Computed formation energy, mean nearest-neighbour distance, density and isotopically pure lattice thermal conductivity at 300 K for crystals of space group Pmm2 that contain phosphorus

Using UPET 0.3.1 with PET-OMat-S, the formation energy, mean nearest-neighbour distance, density and isotopically pure lattice thermal conductivity at 300 K were calculated for 7 crystals of space group Pmm2 that contain phosphorus, and the results are collected below.

```
crystal,formation energy (eV/atom),mean nearest-neighbour distance (Å),density (g/cm³),"lattice thermal conductivity at 300 K, single isotopes (W/(m K))"
In6Sb5P,-0.12,2.78,5.3,6.69
Ga6Sb5P,-0.16,2.59,5.2,11.83
Al6Sb5P,-0.20,2.59,3.9,19.61
Al3BAsP3,-0.34,2.28,2.8,22.64
Ga2In2AsP3,-0.29,2.46,4.6,23.34
Al3InAsP3,-0.48,2.43,3.3,27.53
Al3GaAsP3,-0.53,2.40,3.1,38.84
```

Of all entries, the isotopically pure lattice thermal conductivity at 300 K is highest for Al3GaAsP3, at 38.84 W/(m K), and lowest for In6Sb5P, at 6.69 W/(m K). Crystals with a higher isotopically pure lattice thermal conductivity at 300 K tend to have a lower formation energy. The tendency does not hold for Ga2In2AsP3 and Al3BAsP3. Although Ga2In2AsP3 has a higher isotopically pure lattice thermal conductivity at 300 K (23.34 W/(m K), against 22.64 W/(m K) for Al3BAsP3), its formation energy of −0.29 eV/atom is higher than the −0.34 eV/atom of Al3BAsP3. It should be borne in mind that such calculations do not show whether every crystal listed can be synthesised. Some are known only as computed structures.